For 8 crystals that contain indium, the effective hole mass, band gap and effective electron mass were calculated with r2SCAN using VASP. The values are given below. No calculation is needed for the mean atomic mass, which is fixed by the formula of each crystal.

| crystal | structure | hole mass (mₑ) | mean atomic mass (u) | band gap (eV) | electron mass (mₑ) |
|---|---|---|---|---|---|
| Al2GaIn2As5 | R3m | 0.167 | 73 | 0.6 | 0.06 |
| Al3GaIn2SbAs5 | Cm | 0.164 | 73 | 1.0 | 0.08 |
| GaIn2N3 | I4/mmm | 0.875 | 57 | 0.6 | 0.10 |
| In2BN3 | P3m1 | 0.264 | 47 | 0.5 | 0.10 |
| GaIn4BN6 | Cm | 0.293 | 52 | 0.9 | 0.11 |
| ZnIn2Se4 | I-4 | 0.319 | 87 | 1.5 | 0.15 |
| Al2GaInN4 | P-6m2 | 0.604 | 37 | 1.8 | 0.19 |
| K3InF6 | Fm-3m | 2.104 | 35 | 6.1 | 0.58 |

The smallest band gap is obtained for In2BN3 (0.5 eV) and the largest band gap for K3InF6 (6.1 eV). A larger band gap mostly goes together with a larger effective electron mass in this table. Exceptions exist, such as Al2GaIn2As5 compared with In2BN3. The band gap of Al2GaIn2As5 (0.6 eV) is larger than that of In2BN3 (0.5 eV), but its effective electron mass (0.06 mₑ) is smaller than 0.10 mₑ. When only the 5 crystals that contain gallium are considered, the mean band gap is 1.0 eV. The rest average 2.7 eV.